Results for films with (110) faces: work function and surface energy

The table below lists work function and surface energy for 10 films with (110) faces, all calculated with r2SCAN in VASP.

| crystal | crystal structure | film | work function (eV) | surface energy (J/m²) |
|---|---|---|---|---|
| ThS(110) | rock salt | 4.0 Å | 3.0 | 1.3 |
| HfTiNbC3(110) | I4mm | 8.9 Å | 3.8 | 1.6 |
| Ra(110) | bcc | 7.2 Å | 2.3 | 0.3 |
| AlRe2B2(110) | Cmmm | 11.7 Å | 4.8 | 3.0 |
| Nb2VCN2(110) | I4/mmm | 6.5 Å | 3.2 | 1.5 |
| Ta2NbRu3(110) | P4/mmm | 8.6 Å | 4.6 | 2.4 |
| TiAlNi2(110) | Heusler | 8.2 Å | 4.3 | 2.0 |
| TiSi(110) | Pnma | 6.3 Å | 4.0 | 1.9 |
| AuSn(110) | CsCl type | 9.9 Å | 4.3 | 0.4 |
| VRu(110) | CsCl type | 12.6 Å | 4.6 | 2.4 |

Sorting by work function mostly sorts by surface energy as well: crystals with a larger work function generally show a higher surface energy. The trend breaks for AuSn(110) and HfTiNbC3(110). With 4.3 eV against 3.8 eV, the work function of AuSn(110) is larger, while its surface energy of 0.4 J/m² is lower than the 1.6 J/m² of HfTiNbC3(110). The surface energy is highest for AlRe2B2(110), at 3.0 J/m², and lowest for Ra(110), at 0.3 J/m².